### Formation energy, net spin moment per atom and volume per atom for a set of crystals that contain boron

VASP calculations with PBE gave the formation energy, net spin moment per atom and volume per atom of the 7 crystals that contain boron in the table. The mean atomic mass is given by the formula rather than calculated.

```
crystal	formation energy (eV/atom)	mean atomic mass (u)	net moment per atom (μB)	volume per atom (Å³)
Lu2Fe21B6 (Fm-3m)	-0.20	54.74	1.4	10.8
Y3Fe4Co9B2 (P6/mmm)	-0.26	57.90	1.0	13.1
Mn2Co21B6 (Fm-3m)	-0.17	48.70	0.9	9.7
Sc3Co13B2 (P6/mmm)	-0.24	51.26	0.8	12.1
Nb7Co6B2C6 (P6/m)	-0.07	52.27	0.0	11.4
CrRh6B3 (Cm)	-0.27	70.19	0.0	11.6
Sc3CoB4 (Immm)	-0.33	29.63	0.0	13.1
```

On the whole, the volume per atom is smaller for crystals whose formation energy is higher. An exception: Y3Fe4Co9B2 has a higher formation energy than CrRh6B3 (−0.26 eV/atom against −0.27 eV/atom), yet its volume per atom is larger (13.1 Å³ against 11.6 Å³). Volumes from PBE are usually slightly larger than measured ones, which makes the densities slightly too low.